The table below lists the maximum atomic spin moment and gap between filled and empty levels of 10 silicon vacancies. All values were calculated with HSE06@PBE in GPAW. For the relaxation of the crystal structures, which was done before these calculations, r2SCAN had been used.

| crystal | crystal structure | defect | max. spin moment of an atom (μB) | gap between filled and empty levels (eV) |
|---|---|---|---|---|
| HfSi2Ge2SnN8 | P1 | Si vacancy (site 2 of 2), cell of 27 atoms | 0.289 | 1.05 |
| Ge2SiN4 | I-42d | Si vacancy, cell of 27 atoms | 0.266 | 1.33 |
| SiO2 | Fddd | Si vacancy, cell of 35 atoms | 0.593 | 1.47 |
| Si2N2O | Cmc2_1 | Si vacancy, cell of 29 atoms | 0.387 | 1.48 |
| Mg2SiGeN4 | I-4 | Si vacancy, cell of 39 atoms | 0.284 | 1.65 |
| Al2SiO5 | P-1 | Si vacancy (site 1 of 2), cell of 31 atoms | 0.515 | 1.99 |
| Si3SnO8 | C2 | Si vacancy (site 1 of 2), cell of 23 atoms | 0.559 | 2.16 |
| SnSiO4 | C222_1 | Si vacancy, cell of 23 atoms | 0.687 | 2.38 |
| Si3GeO8 | C2 | Si vacancy (site 1 of 2), cell of 23 atoms | 0.594 | 2.52 |
| SiGeO4 | C222_1 | Si vacancy, cell of 23 atoms | 0.597 | 2.83 |

A larger gap between filled and empty levels mostly goes with a larger maximum atomic spin moment in this table, but not in every case. The trend does not hold everywhere. Compared with the Si vacancy in SiO2, the Si vacancy in Mg2SiGeN4 has a larger gap between filled and empty levels (1.65 eV against 1.47 eV), but its maximum atomic spin moment is smaller (0.284 μB against 0.593 μB). The 4 crystals that contain nitrogen have a mean maximum atomic spin moment of 0.306 μB. For the others, a mean of 0.591 μB is found.